# Crystals of the CdI2 type: basal-plane Drude plasma energy, lattice parameter c, minimum optical phonon frequency and electron–phonon coupling constant

This data set lists the basal-plane Drude plasma energy, lattice parameter c, minimum optical phonon frequency and electron–phonon coupling constant of 10 crystals of the CdI2 type, all calculated with r2SCAN in the unnamed plane-wave code.

| crystal | basal-plane Drude plasma energy (eV) | c (Å) | min. optical phonon at Γ (cm⁻¹) | electron–phonon coupling λ |
|---|---|---|---|---|
| TiMo2 | 5.9 | 2.81 | 184 | 0.53 |
| V2C | 2.7 | 4.50 | 217 | 0.17 |
| Ta2C | 3.7 | 4.94 | 123 | 0.20 |
| Nb2C | 3.0 | 4.98 | 154 | 0.21 |
| SrSi2 | 3.2 | 5.16 | 152 | 0.21 |
| Hf2N | 4.1 | 5.16 | 114 | 0.61 |
| BaSi2 | 3.7 | 5.38 | 139 | 0.36 |
| Ag2F | 5.6 | 5.73 | 79 | 0.29 |
| Cu2Rh | 7.0 | 6.27 | 99 | 0.31 |
| Cu2Ru | 7.4 | 6.36 | 105 | 0.54 |

Of all crystals in the table, Hf2N has the largest electron–phonon coupling constant (0.61) and V2C the smallest (0.17). The electron–phonon coupling constant and the basal-plane Drude plasma energy tend to go together in this table: a larger electron–phonon coupling constant usually comes with a higher basal-plane Drude plasma energy. Not every pair follows the trend. Hf2N, whose electron–phonon coupling constant is larger than that of Cu2Rh (0.61 versus 0.31), has a basal-plane Drude plasma energy of 4.1 eV, which is lower than the 7.0 eV found for Cu2Rh. Another case is BaSi2, whose electron–phonon coupling constant of 0.36 is larger than the 0.29 of Ag2F, while its basal-plane Drude plasma energy, 3.7 eV, is lower than the 5.6 eV of Ag2F. For the 3 crystals in the table that contain carbon, the electron–phonon coupling constant averages 0.19, while the remaining crystals average 0.41.